# A table of minimum direct gap, ionisation energy and electron affinity for films with (010) faces

For 12 films with (010) faces, the minimum direct gap, ionisation energy and electron affinity were calculated with RPBE in VASP 6.6.1, and the results are collected below. The calculations use crystal structures that had already been relaxed with another method, PBEsol.

| crystal | crystal structure | film | minimum direct gap (eV) | ionisation energy (eV) | electron affinity (eV) |
|---|---|---|---|---|---|
| CaH2(010) | Pnma | 5.3 Å | 3.13 | 4.247 | 1.20 |
| YTaO4(010) | P2_1/c | 9.9 Å | 3.71 | 7.232 | 3.52 |
| Ba2LaTaO6(010) | C2/m | 12.1 Å | 2.32 | 4.753 | 2.44 |
| Rb2S(010) | Pnma | 10.1 Å | 1.47 | 2.774 | 1.30 |
| Sc3In2N5(010) | Immm | 9.1 Å | 1.03 | 3.849 | 2.82 |
| Nb2O5(010) | Pmmn | 12.9 Å | 2.30 | 5.625 | 4.35 |
| HfO2(010) | P2_1/c | 5.2 Å | 1.80 | 3.686 | 1.89 |
| Lu3InN4(010) | C2/m | 8.3 Å | 0.42 | 3.251 | 2.89 |
| PbF2(010) | Pnma | 9.6 Å | 4.30 | 5.905 | 1.66 |
| ZnCdF4(010) | Cmmm | 14.0 Å | 2.88 | 7.873 | 5.00 |
| PtI2(010) | P2_1/c | 17.0 Å | 0.62 | 5.387 | 4.85 |
| TaAlO4(010) | C2/c | 15.0 Å | 3.19 | 6.810 | 3.68 |

The minimum direct gap and the ionisation energy largely go together: a larger minimum direct gap usually comes with a higher ionisation energy. Not every pair fits, however. Compared with Nb2O5(010), CaH2(010) has the larger minimum direct gap, 3.13 eV against 2.30 eV, and still its ionisation energy of 4.247 eV is lower than the 5.625 eV of Nb2O5(010).